**Calculated refractive index and elastic constant C13 for crystals that contain phosphorus**

Below are the refractive index and elastic constant C13 of 7 crystals that contain phosphorus. None of these numbers are measured. They come from PBE+D3(BJ) calculations done in VASP. The mean atomic mass is listed for reference. It is fixed by the formula rather than computed.

```
crystal           mean atomic mass (u)  long-wavelength refractive index  C13 (GPa)
LiPO3 (R3m)                       17.2                              1.49        −10
Be2PI (P3m1)                      44.0                              2.55          5
PI3 (R-3)                        102.9                              2.69          2
ZrPCl (P3m1)                      52.5                              3.15          9
ZrHf3P4I4 (P3m1)                 104.8                              3.40          8
Zr3HfP4I4 (P3m1)                  90.3                              3.50          8
ZrPI (P3m1)                       83.0                              3.54          8
```

Crystals with a higher elastic constant C13 tend to have a higher refractive index as well, though this is a tendency rather than a strict rule. An example that does not fit is ZrPCl against Zr3HfP4I4: 9 GPa against 8 GPa in elastic constant C13, but 3.15 against 3.50 in refractive index, so the refractive index of ZrPCl is lower.